**Values of density and lattice parameter a in crystals of space group P-4m2**

For 10 crystals of space group P-4m2 I have put together the density and lattice parameter a below. None of these numbers are measured. They come from BEEF-vdW calculations run in VASP. The mean atomic mass column did not need any calculation, since it comes straight from the chemical formula.

```
crystal     mean atomic mass (u)  density (g/cm³)  a (Å)
Ta5Pt2W                   184.84           17.726   5.18
NbPt2Mo5                  120.35           12.417   5.05
TaPt2Mo5                  131.36           13.520   5.03
TiPt2Mo5                  114.72           12.019   5.02
AlGaIn2Sb4                101.67            4.980   4.58
GaInAs2                    83.60            5.120   4.24
InCuSe2                    84.08            5.347   4.21
AlGaIn2P4                  56.28            3.953   4.05
CuInS2                     60.62            4.512   4.00
ZrSnO4                     45.66            6.336   3.62
```

- Ta5Pt2W has the largest lattice parameter a in the table, at 5.18 Å. The smallest lattice parameter a belongs to ZrSnO4, at 3.62 Å.
- As a rough guide, the crystals whose mean atomic mass is higher are mostly also the ones whose lattice parameter a is larger.
- An example that does not fit is TaPt2Mo5, whose mean atomic mass of 131.36 u is higher than the 120.35 u of NbPt2Mo5, while its lattice parameter a, at 5.03 Å, is smaller than the 5.05 Å of NbPt2Mo5.
- If you separate out the 4 crystals that contain platinum, their mean lattice parameter a is 5.07 Å, compared with 4.12 Å for the rest.